**Table of elastic constant C33 and volume per atom for crystals that contain scandium**

This table gives calculated elastic constant C33 and volume per atom for 15 crystals that contain scandium. The method is MACE-MPA-0, and the program is MACE. The column of mean atomic masses is derived from the formulas rather than computed.

| crystal | structure | C33 (GPa) | mean atomic mass (u) | volume per atom (Å³) |
|---|---|---|---|---|
| ScAlBN3 | P3m1 | 403.70 | 21 | 10.2 |
| LiScO2 | P4_12_12 | 92.69 | 21 | 13.3 |
| Sc2AlN3 | I4/mmm | 365.40 | 26 | 10.7 |
| ScCrO3 | R32 | 281.49 | 29 | 11.1 |
| LaSc2TiO6 | R3 | 173.01 | 37 | 12.7 |
| ScNb3Al12 | P4mm | 190.84 | 40 | 16.0 |
| Sc2InN3 | P-3m1 | 282.59 | 41 | 12.0 |
| ScInN2 | P-3m1 | 308.57 | 47 | 12.3 |
| Sc2Al2As3N | I4/mmm | 140.77 | 48 | 18.0 |
| Sc2InP3 | P-6m2 | 159.00 | 50 | 19.9 |
| LaLuSc2O6 | P-3m1 | 202.55 | 50 | 14.2 |
| LaScTa2O8 | I-4 | 165.67 | 56 | 12.9 |
| ScAgPBr | R3m | 15.89 | 66 | 24.8 |
| ScBiSeO2 | I4mm | 113.60 | 73 | 17.2 |
| ScCuTe2 | P3m1 | 92.35 | 91 | 26.3 |

Crystals with a larger volume per atom mostly have a lower elastic constant C33. The tendency does not hold for Sc2InP3 and LiScO2. The volume per atom of Sc2InP3 is larger (19.9 Å³ against 13.3 Å³), but its elastic constant C33 is higher (159.00 GPa against 92.69 GPa). For the elastic constant C33, the mean is 300.21 GPa over the 5 crystals that contain nitrogen and 148.71 GPa over all others. Calculations of this kind do not show whether all of these crystals can be made. Some of them exist only on paper.